**Crystals of space group Pmm2 that contain sulfur: formation energies**

We start from a table of 8 crystals of space group Pmm2 that contain sulfur. The columns give the formation energies, which were obtained from PBE+D3(BJ) calculations run in VASP. The mean atomic mass listed here follows from the formula and does not depend on the calculations.

| crystal | mean atomic mass (u) | formation energy (eV/atom) |
|---|---|---|
| GaAuSeS | 94.4 | -0.075 |
| AuHg3SO | 141.1 | -0.023 |
| V3ReS8 | 49.6 | -0.955 |
| HfW2SnS8 | 76.8 | -0.744 |
| AlAuSeS | 83.7 | -0.303 |
| InAuSeS | 105.7 | -0.118 |
| Ti3ReS8 | 48.9 | -1.125 |
| Au2Hg6S3O | 142.5 | -0.012 |

The formation energy ranges from -1.125 eV/atom for Ti3ReS8 up to -0.012 eV/atom for Au2Hg6S3O. Comparing the columns, crystals with a higher formation energy mostly have a higher mean atomic mass as well. Compare GaAuSeS and InAuSeS. GaAuSeS has the higher formation energy, -0.075 eV/atom against -0.118 eV/atom. But its mean atomic mass, 94.4 u, is lower than the 105.7 u of InAuSeS. If we pick out the 5 crystals that contain gold, their mean formation energy is -0.106 eV/atom, compared with -0.941 eV/atom for the remaining ones.